This table holds lattice parameter b, bulk modulus and lattice parameter a for 6 crystals of space group Pm that contain osmium. The calculations used PET-OMat-S as implemented in UPET 0.3.1.

<table>
<tr><th>crystal</th><th>b (Å)</th><th>bulk modulus (GPa)</th><th>a (Å)</th></tr>
<tr><td>Al8FeRuOs2</td><td>4.139</td><td>159.9</td><td>5.06</td></tr>
<tr><td>NiOs3Sb3As5</td><td>3.162</td><td>130.1</td><td>5.61</td></tr>
<tr><td>FeNi2OsB4</td><td>3.075</td><td>272.2</td><td>4.01</td></tr>
<tr><td>Ni3OsB4</td><td>3.038</td><td>273.9</td><td>4.03</td></tr>
<tr><td>Fe2NiOsB4</td><td>3.010</td><td>255.5</td><td>4.05</td></tr>
<tr><td>Fe3OsB4</td><td>2.986</td><td>238.0</td><td>4.13</td></tr>
</table>

The bulk modulus and the lattice parameter a mostly run against each other: a higher bulk modulus usually means a smaller lattice parameter a. Not all crystals follow this. Ni3OsB4 has a higher bulk modulus than FeNi2OsB4, 273.9 GPa against 272.2 GPa. Its lattice parameter a, 4.03 Å, is still larger than the 4.01 Å of FeNi2OsB4. Of all crystals here, NiOs3Sb3As5 has the largest lattice parameter a (5.61 Å) and FeNi2OsB4 the smallest lattice parameter a (4.01 Å).